**Comparison of minimum direct gap and effective electron mass across crystals that contain selenium**

Calculations with PBEsol+D3 in GPAW were carried out for 12 crystals that contain selenium, and the resulting minimum direct gap and effective electron mass are tabulated below. The geometries were taken from an earlier relaxation carried out with PBE+D3(BJ). The mean atomic mass is not a result of the calculations but follows directly from the chemical formula.

| crystal | minimum direct gap (eV) | mean atomic mass (u) | electron mass (mₑ) |
|---|---|---|---|
| In2SeS (P-6m2) | 0.343 | 85.17 | 0.08 |
| In2SeS (P-3m1) | 0.417 | 85.17 | 0.08 |
| Ga4Te2SeS (P3m1) | 0.455 | 80.64 | 0.14 |
| Ga3SeS2 (C2/m) | 1.122 | 58.71 | 0.15 |
| InBiSe3 (P2_1/m) | 0.392 | 112.14 | 0.17 |
| GaIn2Se3 (C2/m) | 1.000 | 89.38 | 0.18 |
| Sb2SeSI2 (Pmn2_1) | 1.415 | 101.39 | 0.31 |
| Sn2SeS3 (P3m1) | 1.019 | 68.76 | 0.32 |
| Al4Te2SeS (P3m1) | 1.222 | 59.27 | 0.43 |
| Al8Se5S3 (P3m1) | 2.136 | 44.18 | 0.64 |
| Al4Se3S (P3m1) | 2.077 | 47.11 | 0.70 |
| Al2SeS (P-6m2) | 2.241 | 41.25 | 0.78 |

The table may be divided into the 4 crystals that contain aluminium and the others. The mean effective electron mass is 0.64 mₑ in the first group and 0.18 mₑ in the second. As a rule, though not without exceptions, the effective electron mass is larger for those crystals whose minimum direct gap is larger. An exception to this is found in Ga4Te2SeS and InBiSe3. The minimum direct gap of Ga4Te2SeS is larger (0.455 eV against 0.392 eV), yet its effective electron mass is smaller, at 0.14 mₑ compared with 0.17 mₑ.